The shear modulus and elastic constant C33 of crystals of space group R3m

Calculations with PET-OMat-S+D3(BJ) in UPET 0.3.1 gave the shear modulus and elastic constant C33 of 7 crystals of space group R3m, which are collected in the table below.

| crystal | shear modulus (GPa) | C33 (GPa) |
|---|---|---|
| Ga4InSbAs4 | 31.4 | 121 |
| Al4As3P | 41.0 | 150 |
| AlIn4Sb3As2 | 21.0 | 88 |
| Ti2BrN2Cl | 16.6 | 50 |
| Hf2BrN2Cl | 15.6 | 32 |
| Zr2BrN2Cl | 22.5 | 41 |
| Cd4HgS5 | 16.5 | 91 |

The elastic constant C33 and the shear modulus generally rose together: a higher elastic constant C33 mostly went with a higher shear modulus. This tendency did not hold for Cd4HgS5 and Zr2BrN2Cl. Although Cd4HgS5 had the higher elastic constant C33 (91 GPa against 41 GPa), its shear modulus of 16.5 GPa was lower than the 22.5 GPa of Zr2BrN2Cl.

Averaged over the 3 crystals that contain arsenic, the shear modulus was 31.1 GPa, and over the remaining ones 17.8 GPa. No crystal in the table exceeded Al4As3P in shear modulus (41.0 GPa), and none fell below Hf2BrN2Cl (15.6 GPa).